# Longitudinal speed of sound, bulk modulus, elastic constant C13 and density of crystals that contain silver, as calculated

Each row is one of 16 crystals that contain silver, and the columns give the longitudinal speed of sound, bulk modulus, elastic constant C13 and density. The numbers are calculated, using EAM as implemented in LAMMPS.

```
crystal      structure  longitudinal speed of sound (km/s)  bulk modulus (GPa)  C13 (GPa)  density (g/cm³)
AgPt         NiAs type                               3.932               182.6        132            16.37
Co5Ni4Ag          P3m1                               5.061               154.9         94             9.01
CuAgPt            P3m1                               3.903               147.4         88            14.11
Cu2AgPt         I4/mmm                               3.911               142.2        131            13.20
CoCu2Ag           P3m1                               4.354               129.6         92             9.19
CoNi3Ag4           R3m                               4.371               128.5         89             9.58
Cu2AgAu         P4/mmm                               3.646               125.8        123            12.29
CoNi3Cu8Ag4       P3m1                               4.198               121.1         88             9.15
Cu4Ag5          I4/mmm                               4.138               118.1        105             9.64
CoCu2Ag         P4/mmm                               4.299               117.6        108             9.11
Ni3CuAg2          P3m1                               4.165               117.1         83             9.26
NiAg              P3m1                               4.162               115.6         80             9.55
Al2CoAg            R3m                               5.334               114.4         78             5.98
Al2Cu3Ag          P3m1                               4.720               109.0         79             6.71
Al3Ag           I4/mmm                               5.300                96.3         83             4.69
TiAlAg            P3m1                               4.465                85.5         58             5.81
```

The density is highest for AgPt (16.37 g/cm³) and lowest for Al3Ag (4.69 g/cm³). In general, a higher longitudinal speed of sound comes with a lower density in this table, with some exceptions. AgPt and Cu2AgAu go against the trend. AgPt has the higher longitudinal speed of sound of the two (3.932 km/s versus 3.646 km/s), but its density of 16.37 g/cm³ is higher than the 12.29 g/cm³ we get for Cu2AgAu. Look also at CoNi3Ag4 and CoNi3Cu8Ag4. Here CoNi3Ag4 has the higher longitudinal speed of sound, 4.371 km/s against 4.198 km/s, while its density, at 9.58 g/cm³, is higher than that of CoNi3Cu8Ag4, which is 9.15 g/cm³. Group the crystals into those that contain platinum, 3 of them, and the others. The mean density is 14.56 g/cm³ for the first group and 8.46 g/cm³ for the second.